Calculated outward shift of the neighbours and defect formation energy of point defects in crystals that contain magnesium

The table lists the outward shift of the neighbours and defect formation energy of 20 point defects in crystals that contain magnesium. All values were calculated with MACE-MPA-0+D3(BJ) in MACE 0.3.16.

```
crystal     crystal structure                                                                defect  mean outward shift of neighbours (Å)  defect formation energy (eV)
Mg2AlGa3O8                 Cm                            Ga vacancy (4-fold site), cell of 27 atoms                                 0.202                         9.155
Mg4H2O5                 P-3m1                             O vacancy (site 3 of 3), cell of 43 atoms                                 0.019                         7.827
Mg2SiO4                  Pbam                             O vacancy (3-fold site), cell of 27 atoms                                -0.053                         7.609
MgZnO2                   R-3m                                          Mg vacancy, cell of 31 atoms                                 0.114                         6.337
Mg5ZnO6                  Cmmm                             O vacancy (site 4 of 4), cell of 23 atoms                                -0.048                         6.233
MgZn4O5                   R3m                            Zn vacancy (site 1 of 4), cell of 29 atoms                                 0.160                         5.049
Mg3H4O5                 P-3m1                             O vacancy (site 2 of 3), cell of 47 atoms                                -0.985                         4.539
MgZn2CdO4                 R3m                                          Cd vacancy, cell of 31 atoms                                -0.017                         3.822
MgZnSe2                  P3m1                            Zn vacancy (site 1 of 3), cell of 35 atoms                                -0.101                         3.142
Mg2SiGeO6                  R3                                   Ge-on-Si antisite, cell of 40 atoms                                 0.084                         3.016
MgZnCdO3                 P3m1                     Zn-on-Mg antisite (site 1 of 2), cell of 36 atoms                                 0.018                         2.450
MgI2O6                     P3                    O vacancy (next to 1 I and 1 Mg), cell of 26 atoms                                 0.063                         2.119
MgIn2S4                spinel                                   In-on-Mg antisite, cell of 28 atoms                                 0.043                         1.782
Mg2Ge            antifluorite                                          Ge vacancy, cell of 23 atoms                                -0.070                         1.596
MgNb2S4                  Pnnm                                   Nb-on-Mg antisite, cell of 28 atoms                                -0.010                         1.411
MgH2                     Pbcn                                           H vacancy, cell of 23 atoms                                 0.008                         1.215
MgZn2Se3                 P3m1                                   Zn-on-Mg antisite, cell of 24 atoms                                -0.068                         1.083
Mg6BiSbAs2                 C2                     Sb-on-As antisite (site 1 of 2), cell of 30 atoms                                 0.112                         0.741
MgCl2               CdI2 type  Cl vacancy, +1% biaxial strain in the (0001) plane, cell of 26 atoms                                 0.202                         0.421
Mg3Zn5O8                   Cm                     Mg-on-Zn antisite (site 2 of 4), cell of 32 atoms                                -0.019                        -2.548
```

A mean outward shift of the neighbours of -0.319 Å holds for the 3 crystals that contain hydrogen. The other crystals have a mean outward shift of the neighbours of 0.036 Å. There is no clear trend between the defect formation energy and the outward shift of the neighbours among these crystals. The defect energies assume neutral defects. Atoms are exchanged with the pure elements.